**Calculated density of states near the Fermi level and defect formation energy of sulfur vacancies**

The table below lists density of states near the Fermi level and defect formation energy for 9 sulfur vacancies. All values were calculated with PBE in VASP 6.6.1.

| crystal | crystal structure | defect | DOS within 0.4 eV of the Fermi level (states/eV per atom) | defect formation energy (eV) |
|---|---|---|---|---|
| NbSF2 | P4/mmm | S vacancy, cell of 31 atoms | 0.6 | 2.57 |
| Nb4PC2S | P-6m2 | S vacancy, +2.4% biaxial strain in the (0001) plane, cell of 31 atoms | 0.4 | 2.41 |
| ZrWS2 | Pmm2 | S vacancy (next to 4 W and 2 Zr), cell of 31 atoms | 0.5 | 1.89 |
| TaAgS3 | Cmcm | S vacancy (10-fold site), cell of 29 atoms | 0.2 | 1.67 |
| CuS | P6_3/mmc | S vacancy (4-fold site), cell of 35 atoms | 0.4 | 1.43 |
| TaNbPdS6 | – | S vacancy (site 5 of 6), sheet, cell of 26 atoms | 0.3 | 1.39 |
| Cu6SeS5 | P3m1 | S vacancy (site 1 of 5), cell of 35 atoms | 0.4 | 1.35 |
| Ni3S4 | Fd-3m | S vacancy, cell of 27 atoms | 0.6 | 1.07 |
| Li2CuS2 | P-4m2 | S vacancy, −1.5% biaxial strain in the (001) plane, cell of 29 atoms | 0.4 | 0.66 |

No clear trend links the density of states near the Fermi level to the defect formation energy within this table. The mean defect formation energy comes to 2.12 eV across the 3 crystals that contain niobium, and to 1.34 eV across the others. All defects are treated as neutral, with energies given for exchange of atoms with the pure elements.